Calculated maximum atomic spin moment and gap between filled and empty levels across point defects in crystals that contain oxygen

We compute the maximum atomic spin moment and gap between filled and empty levels of 16 point defects in crystals that contain oxygen with r2SCAN, using the unnamed plane-wave code, and collect the results in the table. Before these calculations, we relax the crystal structures with PBEsol.

```json
[
  {"crystal": "Sr2CrClO4", "crystal structure": "Pbcm", "defect": "Te-doped, cell of 32 atoms", "max. spin moment of an atom (μB)": 0.68, "gap between filled and empty levels (eV)": 0.000},
  {"crystal": "Al3GaO6", "crystal structure": "Cm", "defect": "Zn-doped, cell of 30 atoms", "max. spin moment of an atom (μB)": 0.14, "gap between filled and empty levels (eV)": 0.000},
  {"crystal": "NbGa2SbO8", "crystal structure": "Cm", "defect": "Ga vacancy (site 2 of 2), cell of 35 atoms", "max. spin moment of an atom (μB)": 0.83, "gap between filled and empty levels (eV)": 0.000},
  {"crystal": "Mg4SiGeO8", "crystal structure": "I-4", "defect": "Mg vacancy, cell of 27 atoms", "max. spin moment of an atom (μB)": 0.34, "gap between filled and empty levels (eV)": 0.000},
  {"crystal": "ScZnAlO4", "crystal structure": "R3m", "defect": "Al vacancy, cell of 27 atoms", "max. spin moment of an atom (μB)": 0.34, "gap between filled and empty levels (eV)": 0.000},
  {"crystal": "Zn2CuAs2O8", "crystal structure": "P-1", "defect": "Sn-doped, cell of 26 atoms", "max. spin moment of an atom (μB)": 0.59, "gap between filled and empty levels (eV)": 0.039},
  {"crystal": "Al2O3", "crystal structure": "C2/m", "defect": "Al vacancy (6-fold site), cell of 29 atoms", "max. spin moment of an atom (μB)": 0.52, "gap between filled and empty levels (eV)": 0.054},
  {"crystal": "ZnCdO2", "crystal structure": "Pmn2_1", "defect": "Cu-doped, cell of 32 atoms", "max. spin moment of an atom (μB)": 0.66, "gap between filled and empty levels (eV)": 0.065},
  {"crystal": "Na2Cu2TeO6", "crystal structure": "C2/m", "defect": "Na-on-Cu antisite, cell of 33 atoms", "max. spin moment of an atom (μB)": 0.65, "gap between filled and empty levels (eV)": 0.433},
  {"crystal": "LaLuY2O6", "crystal structure": "Pm", "defect": "Sr-doped, cell of 30 atoms", "max. spin moment of an atom (μB)": 0.45, "gap between filled and empty levels (eV)": 0.440},
  {"crystal": "AlPO4", "crystal structure": "I-4", "defect": "Cu interstitial, −1.5% biaxial strain in the (001) plane, cell of 49 atoms", "max. spin moment of an atom (μB)": 0.21, "gap between filled and empty levels (eV)": 0.639},
  {"crystal": "CaFeP2O7", "crystal structure": "P-1", "defect": "O interstitial, cell of 45 atoms", "max. spin moment of an atom (μB)": 3.72, "gap between filled and empty levels (eV)": 0.735},
  {"crystal": "ZrTiO4", "crystal structure": "P2/c", "defect": "Zr vacancy, cell of 35 atoms", "max. spin moment of an atom (μB)": 0.58, "gap between filled and empty levels (eV)": 0.892},
  {"crystal": "Si2CO6", "crystal structure": "C2", "defect": "25% Sb", "max. spin moment of an atom (μB)": 0.17, "gap between filled and empty levels (eV)": 0.922},
  {"crystal": "YNbO4", "crystal structure": "P2/c", "defect": "6.25% N", "max. spin moment of an atom (μB)": 0.51, "gap between filled and empty levels (eV)": 1.327},
  {"crystal": "ScFeBi2O6", "crystal structure": "R3", "defect": "Fe-on-Bi antisite (site 2 of 2), cell of 30 atoms", "max. spin moment of an atom (μB)": 3.90, "gap between filled and empty levels (eV)": 1.410}
]
```

The maximum atomic spin moment reaches its maximum for the Fe-on-Bi antisite in ScFeBi2O6 (3.90 μB) and its minimum for Zn-doped Al3GaO6 (0.14 μB). The maximum atomic spin moment does not follow the gap between filled and empty levels in any clear way here.